We calculated the density of states near the Fermi level and defect formation energy for 13 point defects in crystals that contain silicon with PBEsol in CP2K 2026.2, and the results are listed below.

| crystal | crystal structure | defect | DOS within 0.4 eV of the Fermi level (states/eV per atom) | defect formation energy (eV) |
|---|---|---|---|---|
| TiCoNiSi6 | P3m1 | Co-on-Ni antisite, cell of 36 atoms | 0.29 | −0.2 |
| Ti3NbSi3Ge | Pm | Si vacancy (site 2 of 3), cell of 31 atoms | 0.66 | 2.4 |
| WMoSi4 | Cmmm | Mo vacancy, cell of 35 atoms | 0.12 | 3.7 |
| CoNi2Si6 | Immm | Si-on-Ni antisite, cell of 36 atoms | 0.25 | 3.6 |
| Ti2SiGe | Pm | Si vacancy (site 4 of 4), cell of 31 atoms | 0.67 | 2.3 |
| Co2NiSi6 | P-3m1 | Co vacancy, cell of 35 atoms | 0.23 | 2.5 |
| WSiC2 | P6_3mc | Cu interstitial, cell of 33 atoms | 0.36 | 1.3 |
| TiPd2MoSi4 | P4/mmm | Ti vacancy, cell of 31 atoms | 0.46 | 2.1 |
| Si2GeC | P3m1 | Si vacancy (4-fold site), cell of 35 atoms | 0.17 | −1.6 |
| Si14GeC | P3m1 | Si vacancy (site 2 of 14), cell of 47 atoms | 0.13 | 2.7 |
| WSiGe | I4mm | Ge-on-W antisite, cell of 27 atoms | 0.25 | 3.9 |
| Pd2Si | P-62m | Pd-on-Si antisite (site 2 of 2), cell of 27 atoms | 0.41 | 5.5 |
| Pt2Si | Fmmm | Pt vacancy, +1.2% biaxial strain in the (110) plane, cell of 23 atoms | 0.31 | 2.0 |

The highest defect formation energy belongs to the Pd-on-Si antisite in Pd2Si (5.5 eV), and the lowest to the Si vacancy in Si2GeC (−1.6 eV). For this set of crystals, there is no clear link between the density of states near the Fermi level and the defect formation energy. On average, the defect formation energy is 0.8 eV for the 3 crystals that contain carbon and 2.8 eV for the remaining ones.

The defects are neutral. Their energies assume that atoms are exchanged with the pure elements.